Cadmium vacancies: calculated outward shift of the neighbours and maximum shift of a host atom

Covered here: 20 cadmium vacancies, each with its outward shift of the neighbours and maximum shift of a host atom as calculated by Stillinger-Weber in LAMMPS.

| crystal | crystal structure | defect | mean outward shift of neighbours (Å) | max. shift of a host atom (Å) |
|---|---|---|---|---|
| HgCdTe2 | P3m1 | Cd vacancy, cell of 35 atoms | −0.6 | 0.647 |
| CdHg3Te4 | P-43m | Cd vacancy, cell of 31 atoms | −0.6 | 0.594 |
| ZnCdTe2 | P-4m2 | Cd vacancy, cell of 31 atoms | −0.5 | 0.535 |
| Cd4Te3Se | R3m | Cd vacancy (site 2 of 2), −3% biaxial strain in the (111) plane, cell of 31 atoms | −0.4 | 0.517 |
| Zn3Cd4SeS6 | R3m | Cd vacancy (site 1 of 4), cell of 41 atoms | −0.5 | 0.493 |
| Cd2TeSe | C222 | Cd vacancy, −3.6% biaxial strain in the (110) plane, cell of 31 atoms | −0.2 | 0.481 |
| CdZnS2 | R3m | Cd vacancy, cell of 27 atoms | −0.3 | 0.427 |
| ZnCdSe2 | Pmc2_1 | Cd vacancy, cell of 31 atoms | −0.2 | 0.406 |
| Zn2CdS3 | P3m1 | Cd vacancy, cell of 23 atoms | −0.3 | 0.391 |
| Zn2Cd2SeS3 | Pmm2 | Cd vacancy (next to 2 S and 2 Se), cell of 31 atoms | −0.2 | 0.374 |
| ZnCd5Te5S | P3m1 | Cd vacancy (site 4 of 5), cell of 35 atoms | 0.2 | 0.244 |
| Cd3HgTe3S | P3m1 | Cd vacancy (next to 3 S and 1 Te), cell of 31 atoms | 0.1 | 0.157 |
| ZnCd3S4 | P3m1 | Cd vacancy (site 1 of 3), cell of 31 atoms | 0.0 | 0.106 |
| Cd2SeS | P3m1 | Cd vacancy (next to 3 S and 1 Se), cell of 35 atoms | 0.0 | 0.056 |
| Cd6SeS5 | Cm | Cd vacancy (site 3 of 6), cell of 35 atoms | 0.0 | 0.056 |
| Cd6TeS5 | P3m1 | Cd vacancy (site 3 of 6), cell of 35 atoms | 0.0 | 0.043 |
| ZnCdSeS | P3m1 | Cd vacancy (next to 3 S and 1 Se), cell of 31 atoms | 0.0 | 0.028 |
| CdTe | I-4m2 | Cd vacancy, +0.75% biaxial strain in the (001) plane, cell of 31 atoms | 0.0 | 0.018 |
| ZnCd6Se3S4 | R3m | Cd vacancy (site 4 of 6), cell of 41 atoms | 0.0 | 0.015 |
| Cd5HgSeS5 | P31m | Cd vacancy (next to 4 S), cell of 35 atoms | 0.0 | 0.015 |

Mean maximum shift of a host atom: 0.185 Å for the 13 crystals that contain sulfur, 0.457 Å for the others. Across the table, outward shift of the neighbours mostly falls as maximum shift of a host atom increases, so a larger maximum shift of a host atom tends to mean a smaller outward shift of the neighbours. The Cd vacancy in ZnCd5Te5S and the Cd vacancy in ZnCdSeS run against this tendency: the Cd vacancy in ZnCd5Te5S has the larger maximum shift of a host atom of the two (0.244 Å against 0.028 Å), yet its outward shift of the neighbours is larger (0.2 Å against 0.0 Å).